Table of density of states near the Fermi level and distance to the site's neighbours for point defects in crystals that contain selenium

The values below are calculated, not measured. They give the density of states near the Fermi level and distance to the site's neighbours of 11 point defects in crystals that contain selenium, from PBE+D3(BJ) runs in VASP.

| crystal | crystal structure | defect | DOS within 0.4 eV of the Fermi level (states/eV per atom) | mean distance to neighbours (Å) |
|---|---|---|---|---|
| ScVTe2Se2 | P-6m2 | P-doped, cell of 24 atoms | 0.619 | 2.36 |
| VMoSe3S | P3m1 | 8.33% P, −1% biaxial strain in the (0001) plane | 0.471 | 2.40 |
| NbWTe2Se2 | P3m1 | Sb-doped, cell of 24 atoms | 0.458 | 2.93 |
| TiMoSe4 | P-6m2 | 6.25% As | 0.453 | 2.54 |
| TiSeS | P-3m1 | 12.5% Bi | 0.418 | 2.94 |
| GeSnSe4 | P-3m1 | Bi-doped, cell of 24 atoms | 0.369 | 2.83 |
| Pt2TeSe2S | P3m1 | Br-doped, cell of 24 atoms | 0.327 | 2.70 |
| TaW3SeS7 | P3m1 | 14.3% P | 0.280 | 2.52 |
| Hf4Te3Se3S2 | P3m1 | Sb-doped, cell of 36 atoms | 0.268 | 2.83 |
| Hf2Te2SeS | P3m1 | N-doped, cell of 24 atoms | 0.218 | 2.07 |
| TiMoSe2S2 | P-6m2 | Sc-doped, cell of 24 atoms | 0.209 | 2.51 |

For these crystals, the density of states near the Fermi level and the distance to the site's neighbours do not seem to be related. The distance to the site's neighbours is largest for TiSeS with 12.5% Bi (2.94 Å) and smallest for N-doped Hf2Te2SeS (2.07 Å).